The table lists the volume per atom and Debye temperature of 7 crystals of space group P1 that contain oxygen, calculated with PET-OMat-S in UPET.

```
crystal      volume per atom (Å³)  elastic Debye temperature (K)
K2Li8NbVO10                11.070                          558.1
HfTiV2O8                   11.076                          611.6
Li2CuWMoO8                 11.203                          422.9
Zr3WO8                     11.955                          527.2
TaVMoO8                    13.812                          452.4
WMo3O12                    14.003                          349.9
NbVZnCdO7                  14.813                          330.8
```

The tendency is clear but not strict: a larger volume per atom usually means a lower Debye temperature. The tendency fails for HfTiV2O8 and K2Li8NbVO10. Although HfTiV2O8 has the larger volume per atom (11.076 Å³ against 11.070 Å³), its Debye temperature is higher (611.6 K against 558.1 K). HfTiV2O8 (volume per atom 11.076 Å³) and Li2CuWMoO8 (volume per atom 11.203 Å³) are close in volume per atom but differ clearly in Debye temperature, 611.6 K against 422.9 K.